## Calculated density of states near the Fermi level, distance to the site's neighbours and change in volume per atom of point defects in crystals that contain phosphorus

For 9 point defects in crystals that contain phosphorus we collect here the density of states near the Fermi level, distance to the site's neighbours and change in volume per atom, obtained from calculations with LDA in the unnamed code.

\begin{tabular}{lrrrrr}
\hline
crystal & crystal structure & defect & DOS within 0.4 eV of the Fermi level (states/eV per atom) & mean distance to neighbours (Å) & change in volume (\%) \\
\hline
CaMn2AsP & P3m1 & Cd-doped, cell of 30 atoms & 0.839 & 2.803 & -1.47 \\
Nb4P3C & P3m1 & 5.56\% S & 0.445 & 2.572 & 0.09 \\
Mg4P2Se & P4/mmm & Te-doped, cell of 28 atoms & 0.412 & 2.741 & 2.35 \\
BaPtP & P2\_13 & Se-doped, cell of 48 atoms & 0.395 & 2.528 & 0.72 \\
Nb4AsP3 & Cm & Sn-doped, +1\% biaxial strain in the (001) plane, cell of 24 atoms & 0.342 & 2.665 & 1.84 \\
Ga3BSbP3 & Pmm2 & N-doped, cell of 32 atoms & 0.178 & 1.772 & -1.22 \\
B7P2N5 & R3m & 3.57\% Si & 0.099 & 1.766 & 0.58 \\
Al2Ga4PN5 & P3m1 & Sn-doped, cell of 48 atoms & 0.092 & 2.099 & 2.20 \\
Ga5AsP2N2 & R3m & C-doped, cell of 30 atoms & 0.089 & 2.044 & -0.36 \\
\hline
\end{tabular}

There is a general tendency for the density of states near the Fermi level to be higher where the distance to the site's neighbours is larger. Compare Sn-doped Al2Ga4PN5 with N-doped Ga3BSbP3. Although Sn-doped Al2Ga4PN5 has the larger distance to the site's neighbours (2.099 Å versus 1.772 Å), its density of states near the Fermi level of 0.092 states/eV per atom is lower than that of N-doped Ga3BSbP3, which is 0.178 states/eV per atom. For the 3 crystals that contain nitrogen, the distance to the site's neighbours averages 1.970 Å. The other crystals in the table average 2.514 Å.